Computed maximum atomic spin moments for crystals that contain cobalt

Here are the maximum atomic spin moments of 15 crystals that contain cobalt, as obtained from WC calculations with FLEUR. All geometries come from an earlier relaxation with r2SCAN. The calculations do not produce the mean atomic mass. It is taken from the formula.

```
crystal     structure  mean atomic mass (u)  max. spin moment of an atom (μB)
Mn2CoPd        P4/mmm                  68.8                              3.43
Mn2CoPt        P4/mmm                  91.0                              3.37
Mn2CoNi        P4/mmm                  56.9                              3.18
MnCo5Pt2       I4/mmm                  92.5                              3.06
MnInCo2       Heusler                  71.9                              2.99
AlGaFe2Co4     P4/mmm                  55.5                              2.76
MnFe3Co2        P-3m1                  56.7                              2.64
Mn2FeCo        P4/mmm                  56.2                              2.58
Ba2MnCoO6       P-3m1                  48.5                              2.17
CoPt           P4/mmm                 127.0                              1.89
CoCu2Sn       Heusler                  76.2                              0.91
TiCo        CsCl type                  53.4                              0.87
In2Co6CN        Fm-3m                  60.9                              0.79
TiNbCo4         F-43m                  62.8                              0.40
Ta2VCo6Ni3        R3m                  78.5                              0.27
```

For this set, knowing the mean atomic mass tells you little about the maximum atomic spin moment. Averaged over the 8 entries that contain manganese, the maximum atomic spin moment is 2.93 μB. The remaining crystals average 1.13 μB. Mn2CoPd has the largest maximum atomic spin moment in the table at 3.43 μB, and Ta2VCo6Ni3 the smallest maximum atomic spin moment at 0.27 μB. Along Mn2CoNi 3.18 μB, Mn2CoPd 3.43 μB, Mn2CoPt 3.37 μB, with a single element swapped down the group, the maximum atomic spin moment does not change steadily in either direction.